### Films that contain nickel: calculated density of states near the Fermi level and work function

Calculations with PBE in GPAW 26.7.0 provide the density of states near the Fermi level and work function of the 9 films that contain nickel compiled below.

| crystal | crystal structure | film | DOS within 0.2 eV of the Fermi level (states/eV per atom) | work function (eV) |
|---|---|---|---|---|
| Ni2MoSi3(111) | – | 13 Å, Mo at the surface | 0.475 | 3.968 |
| In2Ni3Bi2(110) | C2/m | 7.9 Å | 0.599 | 4.138 |
| InNiCu(11-20) | P3m1 | 6.3 Å | 0.641 | 4.401 |
| NiCuAgSn(100) | Pmn2_1 | 8.9 Å | 0.492 | 4.407 |
| NiSb2(001) | Pnnm | 11.7 Å | 0.546 | 4.574 |
| TaNi2(110) | I4/mmm | 6.7 Å | 0.674 | 4.636 |
| Ni5Ru3W2(110) | – | 9 Å, W at the surface | 1.315 | 4.682 |
| KNiS2(001) | C2/c | 7.6 Å | 0.854 | 4.852 |
| NiRe3(0001) | P6_3/mmc | 8.7 Å | 0.625 | 5.322 |

A larger work function generally goes with a higher density of states near the Fermi level in this set. NiCuAgSn(100) and In2Ni3Bi2(110) depart from this tendency. NiCuAgSn(100) has the larger work function (4.407 eV against 4.138 eV), yet its density of states near the Fermi level (0.492 states/eV per atom) is lower than that of In2Ni3Bi2(110) (0.599 states/eV per atom). With almost equal work function, 4.636 eV for TaNi2(110) and 4.682 eV for Ni5Ru3W2(110), the two crystals still differ markedly in density of states near the Fermi level, at 0.674 states/eV per atom and 1.315 states/eV per atom.